Here are 11 crystals that contain aluminium with their formation energy and density. The values were calculated with PBE, using VASP.

| crystal | formation energy (eV/atom) | density (g/cm³) |
|---|---|---|
| YAlSi2O7 (C2/m) | −3.05 | 3.81 |
| TaAlO4 (Cmmm) | −2.89 | 7.08 |
| Zn3AlGaO6 (R3m) | −1.86 | 5.24 |
| Al4As3F3 (Cm) | −1.54 | 3.47 |
| Y5Al2N7 (R-3m) | −1.39 | 5.45 |
| Al3GaIn2P3N3 (Cm) | −0.47 | 4.23 |
| Al3FeNi3Ag (P4mm) | −0.39 | 6.96 |
| Al2GaP3 (Cmcm) | −0.25 | 2.97 |
| Al2NiCu2Ag (P4mm) | −0.23 | 7.12 |
| Ce3Al (P6_3/mmc) | −0.16 | 7.20 |
| CrAl5 (R-3c) | −0.10 | 3.50 |

CrAl5 has the highest formation energy in the table, at −0.10 eV/atom. The lowest formation energy belongs to YAlSi2O7, at −3.05 eV/atom. There is no clear pattern linking the formation energy to the density in these data. If you separate out the 3 crystals that contain oxygen, their mean formation energy is −2.60 eV/atom, compared with −0.57 eV/atom for the rest. These calculations say nothing about whether every one of these crystals can be synthesised, and some exist only on paper.